### Calculated mean nearest-neighbour distance, elastic constant C33 and lattice parameter c of crystals of space group R-3c that contain oxygen

The table below gives the mean nearest-neighbour distance, elastic constant C33 and lattice parameter c of 15 crystals of space group R-3c that contain oxygen. All values were calculated with PBEsol in VASP.

| crystal | mean nearest-neighbour distance (Å) | C33 (GPa) | c (Å) |
|---|---|---|---|
| NbCuO3 | 1.964 | 277.73 | 14.26 |
| MgSiO3 | 1.691 | 149.41 | 14.48 |
| CdGeO3 | 1.974 | 317.43 | 12.93 |
| LiBiO3 | 1.952 | 165.80 | 14.23 |
| ZnGeO3 | 1.798 | 134.24 | 14.28 |
| AgNO3 | 1.496 | 44.64 | 16.99 |
| Sc2O3 | 2.060 | 252.77 | 14.15 |
| CdCO3 | 1.495 | 101.73 | 16.18 |
| TeO3 | 1.935 | 259.44 | 13.14 |
| Y2O3 | 2.223 | 177.41 | 14.94 |
| LaAlO3 | 2.016 | 407.58 | 13.05 |
| InBO3 | 1.540 | 185.29 | 15.45 |
| SeO3 | 1.829 | 320.74 | 12.29 |
| In2O3 | 2.133 | 209.68 | 14.55 |
| LuInO3 | 2.067 | 145.04 | 14.74 |

Of the crystals in the table, LaAlO3 has the highest elastic constant C33 (407.58 GPa) and AgNO3 the lowest (44.64 GPa). There is a tendency for the lattice parameter c to be smaller when the elastic constant C33 is higher. Compare InBO3 with ZnGeO3. The elastic constant C33 of InBO3 is higher (185.29 GPa against 134.24 GPa), while its lattice parameter c is larger (15.45 Å against 14.28 Å), contrary to the tendency.